Values of defect formation energy and maximum shift of a host atom for point defects in crystals that contain indium

Each row holds one of 14 point defects in crystals that contain indium. The columns give defect formation energy and maximum shift of a host atom. The values come from calculations with PET-MAD-S 1.6 in UPET 0.3.1.

| crystal | crystal structure | defect | defect formation energy (eV) | max. shift of a host atom (Å) |
|---|---|---|---|---|
| Ta6In5 | P6_3/mmc | In vacancy (next to 8 Ta), cell of 43 atoms | 2.8 | 0.430 |
| Al2Ga3InN6 | P3m1 | Li interstitial, cell of 37 atoms | 0.3 | 0.123 |
| Ga2InSb2P | P3m1 | Ga-on-Sb antisite (next to 3 Ga and 1 In), cell of 24 atoms | 1.1 | 0.199 |
| In7As2P5 | Imm2 | P-on-As antisite, cell of 28 atoms | 0.0 | 0.071 |
| Ga2InP3 | P6_3mc | Ga vacancy (site 1 of 2), cell of 35 atoms | 4.7 | 0.334 |
| Li2In2SeS3 | C2 | Se-on-S antisite (site 2 of 2), cell of 48 atoms | 0.2 | 0.138 |
| YScInN3 | P3m1 | Sc-on-Y antisite, cell of 24 atoms | −0.3 | 0.067 |
| GaIn2Sb3 | P3m1 | Sb vacancy (next to 4 In), cell of 23 atoms | 2.6 | 0.564 |
| Al3GaIn2N6 | Cm | Ga-on-Al antisite (site 3 of 3), cell of 36 atoms | 1.9 | 0.057 |
| GaInAu | half-Heusler | Ga-on-In antisite, cell of 24 atoms | 0.1 | 0.124 |
| ScAlGaInO6 | R3 | Al-on-Sc antisite, cell of 40 atoms | 1.8 | 0.182 |
| In4AsN3 | P-43m | F interstitial, cell of 33 atoms | −2.7 | 0.079 |
| Al5In2Sb6As | Cm | In interstitial, cell of 29 atoms | 1.7 | 0.287 |
| InBSbN | R3m | Sb-on-In antisite, cell of 28 atoms | 2.2 | 0.212 |

Of the crystals in the table, the Ga vacancy in Ga2InP3 has the highest defect formation energy, at 4.7 eV. The lowest defect formation energy belongs to the F interstitial in In4AsN3, at −2.7 eV. Crystals with a larger maximum shift of a host atom mostly have a higher defect formation energy as well. The rule has exceptions.

Compare the Se-on-S antisite in Li2In2SeS3 with the Ga-on-Al antisite in Al3GaIn2N6. The maximum shift of a host atom of the Se-on-S antisite in Li2In2SeS3 is larger: 0.138 Å against 0.057 Å. The defect formation energy of the Se-on-S antisite in Li2In2SeS3 is lower: 0.2 eV against 1.9 eV. Split the table by whether the crystals contain arsenic. The 3 that do have a mean defect formation energy of −0.3 eV. The others have a mean of 1.6 eV.